Computed density of states near the Fermi level and work function for a set of films with (110) faces

In this example, 12 films with (110) faces are compared. Their density of states near the Fermi level and work function were calculated with PBEsol, using VASP 6.6.1.

| crystal | crystal structure | film | DOS within 0.2 eV of the Fermi level (states/eV per atom) | work function (eV) |
|---|---|---|---|---|
| LaH2(110) | fluorite | 9.9 Å | 0.31 | 1.9 |
| ScInAu2(110) | Heusler | 9.5 Å | 0.58 | 4.2 |
| Al5Fe2Ni7(110) | – | 14 Å, Fe at the surface | 0.67 | 4.8 |
| Cr3Co5W2(110) | – | 9 Å, W at the surface | 1.17 | 4.7 |
| NiCu(110) | P4/nmm | 3.5 Å | 1.39 | 5.0 |
| Al5Cu3Ru2(110) | C2/m | 15.9 Å | 0.40 | 4.5 |
| MoB4(110) | Immm | 12.6 Å | 0.21 | 5.1 |
| CoNi2Mo3(110) | – | 11 Å, Co at the surface | 0.91 | 4.5 |
| Sn(110) | Ia-3 | 11.2 Å, H-capped | 0.07 | 4.4 |
| TiMnRh2(110) | – | 8 Å, Ti at the surface | 0.74 | 4.6 |
| NbInNi2(110) | P4/mmm | 8.9 Å | 0.62 | 4.3 |
| NiMo(110) | P4/mmm | 5.5 Å | 1.24 | 4.3 |

The work function does not follow the density of states near the Fermi level in any clear way for the crystals listed here.